Density and volume per atom of crystals of space group Im-3m that contain copper

To get a feel for how such data can be read, we start from a table of 9 crystals of space group Im-3m that contain copper. Their density and volume per atom were calculated with PBE in VASP. We should keep in mind that the mean atomic mass is fixed by the formula and is therefore not a calculated result.

\begin{tabular}{lrrr}
\hline
crystal & mean atomic mass (u) & density (g/cm³) & volume per atom (Å³) \\
\hline
CuH3 & 16.6 & 4.6 & 6.01 \\
Al4Cu & 34.3 & 3.1 & 18.45 \\
Cu3O & 51.7 & 6.9 & 12.43 \\
Zn3Cu & 64.9 & 6.4 & 16.81 \\
Cu4Mo & 70.0 & 6.5 & 17.93 \\
CuGe6 & 71.3 & 4.7 & 25.45 \\
Cu4W & 87.6 & 8.0 & 18.12 \\
In3Cu & 102.0 & 6.7 & 25.33 \\
Ta4Cu & 157.5 & 13.3 & 19.70 \\
\hline
\end{tabular}

As a rule of thumb for this table, a higher mean atomic mass mostly comes with a larger volume per atom, even if not every pair of crystals follows it. The comparison of Zn3Cu with Al4Cu goes against the trend. Although Zn3Cu has the higher mean atomic mass of the two, 64.9 u rather than 34.3 u, its volume per atom is smaller: 16.81 Å³ against 18.45 Å³. Reading down the column, we find that the volume per atom is largest for CuGe6, at 25.45 Å³, and smallest for CuH3, at 6.01 Å³.